### Computed minimum direct gap and electronic permittivity of selected crystals of three elements

For 15 crystals of three elements, the minimum direct gap and electronic permittivity given below were obtained from PBEsol calculations performed in Quantum ESPRESSO.

```
crystal    structure  minimum direct gap (eV)  electronic relative permittivity
Li2ZrF6        P-31m                     6.91                             2.366
Mg3ZnO4         Pmmm                     3.46                             3.689
LiAsF6           R-3                     5.01                             2.059
ScAl3N4        Pm-3m                     1.97                             6.637
YAlO3           P3m1                     3.04                             4.081
Cd2HgF6        P-3m1                     1.73                             3.213
Zr3Si3N8          R3                     2.42                             7.188
CaMg2Sb2       P-3m1                     1.38                            10.699
ZnIn2S4          I-4                     1.51                             6.453
SiP2O7        P6_3/m                     6.06                             2.650
TiGeO4        P2_1/c                     1.48                             6.190
Zn2SiO4        I-42d                     2.82                             3.480
Mg2ZnO3       I4/mmm                     3.36                             3.897
Cs3As2Cl9      P-3m1                     2.40                             3.900
Cs2PbO3       Cmc2_1                     1.60                             4.076
```

Across the table, electronic permittivity and minimum direct gap tend to run in opposite directions: crystals with a higher electronic permittivity mostly have a smaller minimum direct gap. YAlO3 and Cd2HgF6 run counter to this trend. The electronic permittivity is 4.081 for YAlO3 and 3.213 for Cd2HgF6, whereas the minimum direct gap is 3.04 eV and 1.73 eV, so that the minimum direct gap of YAlO3 is larger despite its higher electronic permittivity. Likewise, Zr3Si3N8 has a higher electronic permittivity than Cs2PbO3 (7.188 and 4.076, respectively), while the minimum direct gap of Zr3Si3N8 (2.42 eV) is larger than that of Cs2PbO3 (1.60 eV).